The table below lists the band gaps of 15 crystals that contain oxygen, calculated with LDA in ABINIT 10.8.3. All calculations start from structures that had already been relaxed with PBEsol. The mean atomic mass in the table is not a calculated result. It follows directly from the formula.

```
crystal            structure  mean atomic mass (u)  band gap (eV)
AlPO4                 P3_121                 20.33          5.567
Sc2AlGaO6                 R3                 28.26          4.754
BaSO4                  F-43m                 38.90          4.312
SrHfO3      cubic perovskite                 62.82          3.687
Mg2GeSnO6                 R3                 33.59          3.154
TiO2                P4_2/nmc                 26.62          2.396
SrCaTi2O6              I-42m                 31.94          2.201
K3TaNb2O9               P4mm                 41.87          1.520
ScGa2Cu3O6              C2/m                 39.25          1.494
NbPb2BiO6               Pmm2                 81.23          1.336
WTeO6                 P4/mmm                 50.93          0.355
ZnPbO2                P4/nmm                 76.14          0.354
AlAuO2                   R3m                 63.99          0.000
SnPb3O                 Pm-3m                151.26          0.000
CdHgO2                P4/mmm                 86.25          0.000
```

In general, where the mean atomic mass is higher, the band gap is smaller, with some exceptions. BaSO4 does not fit this tendency. Its mean atomic mass is higher than that of TiO2 (38.90 u against 26.62 u), yet its band gap is larger (4.312 eV against 2.396 eV). Take SrHfO3 and AlAuO2: their mean atomic mass hardly differs (62.82 u versus 63.99 u), yet their band gap is 3.687 eV and 0.000 eV. The 3 crystals that contain lead have a mean band gap of 0.563 eV, the others one of 2.453 eV.